Calculated effective hole mass and volume per atom of crystals that contain mercury

Calculations with VASP at the r2SCAN+D3(BJ) level have now been completed for 10 crystals that contain mercury, and the table gives their effective hole mass and volume per atom.

| crystal | hole mass (mₑ) | volume per atom (Å³) |
|---|---|---|
| Hg3SO6 (P3_121) | 1.61 | 14.552 |
| HgO (P3_221) | 1.57 | 16.212 |
| HgS (P3_221) | 1.19 | 24.112 |
| Hg2ICl (I4mm) | 0.83 | 31.997 |
| Hg4Se3S (P-1) | 0.69 | 26.776 |
| HgSe (Pnma) | 0.64 | 27.390 |
| Hg4TeSO8 (P2) | 0.60 | 17.843 |
| HgI (I4/mmm) | 0.59 | 35.889 |
| HgI2 (P4_2/nmc) | 0.50 | 40.933 |
| Cd5HgSe3S3 (P3m1) | 0.27 | 26.859 |

Crystals with a larger volume per atom mostly have a smaller effective hole mass, though not in every case. Against this trend, Hg2ICl has a larger volume per atom than Hg4TeSO8 (31.997 Å³ and 17.843 Å³), but its effective hole mass of 0.83 mₑ is larger than the 0.60 mₑ of Hg4TeSO8. The 3 crystals that contain oxygen have a mean effective hole mass of 1.26 mₑ, and the others one of 0.67 mₑ.